Computed band gap on the k-point mesh and maximum atomic spin moment across crystals of four elements

None of the values below were measured. The band gap on the k-point mesh and maximum atomic spin moment of these 13 crystals of four elements were calculated with r2SCAN in VASP. Structural relaxation was done beforehand, with PBE+U. Gaps under 0.1 eV are given as zero.

| crystal | gap on the k-point mesh (eV) | max. spin moment of an atom (μB) |
|---|---|---|
| V2MnAs2O10 (Fdd2) | 0.85 | 4.63 |
| MnReO3F2 (Cmcm) | 0.19 | 4.54 |
| Rb2Mn2NiO4 (C2/c) | 1.10 | 4.36 |
| Li14MnCoO9 (P3) | 2.16 | 4.31 |
| FePb2O3F (P4/nmm) | 1.68 | 3.99 |
| LiMnOF2 (C2/c) | 0.70 | 3.84 |
| CrAgMo3O8 (Cm) | 0.00 | 3.02 |
| Na2Co5Si4O14 (P-1) | 1.44 | 2.70 |
| LiCr2SbO6 (Cmm2) | 0.00 | 2.11 |
| Na2VNiF7 (Imma) | 0.00 | 1.86 |
| Rb2VB2O6 (R-3m) | 0.65 | 1.04 |
| Mg2CrBiO6 (Cmcm) | 0.00 | 0.98 |
| Cs2LiVO4 (Cmc2_1) | 4.09 | 0.00 |

The 3 crystals that contain chromium have a mean band gap on the k-point mesh of 0.00 eV, the others one of 1.29 eV. Whatever connection there may be between band gap on the k-point mesh and maximum atomic spin moment, it does not show up in these numbers.

A word of caution: calculations like these do not show that each crystal can be made, and some have never existed outside of paper.